**Formation energy and net spin moment per atom of crystals of space group Cmcm**

This table covers 17 crystals of space group Cmcm. Listed are formation energy and net spin moment per atom, calculated at the PBE level with GPAW.

\begin{tabular}{lrr}
\hline
crystal & formation energy (eV/atom) & net moment per atom (μB) \\
\hline
FeBi & 0.387 & 0.0 \\
VSnH3 & 0.256 & 0.3 \\
Fe2CoNi & -0.008 & 2.0 \\
Fe2CoRh & -0.031 & 2.1 \\
MnNi2Ge2 & -0.146 & 0.7 \\
HfVH3 & -0.211 & 0.1 \\
ZrCoH3 & -0.415 & 0.1 \\
FeAsO4 & -1.105 & 0.8 \\
FeSO4 & -1.177 & 0.7 \\
MnSO4 & -1.368 & 0.8 \\
VAsO4 & -1.554 & 0.3 \\
CeNO4 & -1.581 & 0.2 \\
VPO4 & -2.155 & 0.3 \\
NaFeF3 & -2.220 & 0.8 \\
NaCrF3 & -2.358 & 0.8 \\
SrLaCoO4 & -2.366 & 0.2 \\
SrLaFeO4 & -2.479 & 0.5 \\
\hline
\end{tabular}

Across these crystals, formation energy and net spin moment per atom vary without a clear connection. At the top of the formation energy range is FeBi with 0.387 eV/atom. At the bottom is SrLaFeO4 with -2.479 eV/atom. Mean formation energy is -1.723 eV/atom for the 8 crystals that contain oxygen and -0.527 eV/atom for the rest.